Films that contain nitrogen and their calculated minimum direct gap and mean nearest-neighbour distance

The following table gives the calculated minimum direct gap and mean nearest-neighbour distance for each of 9 films that contain nitrogen. All values were obtained with PBE in GPAW.

```
crystal,crystal structure,film,minimum direct gap (eV),mean nearest-neighbour distance (Å)
AlN(10-10),wurtzite,10.8 Å,2.73,1.8535
Si2N2O(010),Cmc2_1,5.5 Å,2.71,1.6488
Si3N4(0001),P6_3/m,5.9 Å,2.25,1.6758
YAl3N4(11-20),P3m1,8.2 Å,2.13,1.9091
Si2GeN4(100),P2_1/m,13.5 Å,1.62,1.7484
Sc2AlN3(010),Immm,4.5 Å,1.13,2.0928
InN(110),zinc blende,5.4 Å,0.77,2.1067
MgGeN2(11-20),P3m1,8.1 Å,0.71,1.8793
YIn2N3(010),Immm,9.7 Å,0.35,2.3337
```

In most cases, the crystals whose mean nearest-neighbour distance is larger are those whose minimum direct gap is smaller. The tendency does not hold in every case. Compare AlN(10-10) and Si3N4(0001): the former has the larger mean nearest-neighbour distance (1.8535 Å against 1.6758 Å), but its minimum direct gap is larger (2.73 eV against 2.25 eV). Sc2AlN3(010) and MgGeN2(11-20) provide another counterexample. With 2.0928 Å against 1.8793 Å, Sc2AlN3(010) has the larger mean nearest-neighbour distance of the two, but its minimum direct gap, 1.13 eV, is larger than the value of 0.71 eV for MgGeN2(11-20). Of the crystals in the table, YIn2N3(010) has the largest mean nearest-neighbour distance, at 2.3337 Å, and Si2N2O(010) the smallest, at 1.6488 Å. With mean nearest-neighbour distances of 1.8535 Å and 1.8793 Å, AlN(10-10) and MgGeN2(11-20) are almost alike in this respect, yet the minimum direct gap is 2.73 eV for the one and 0.71 eV for the other.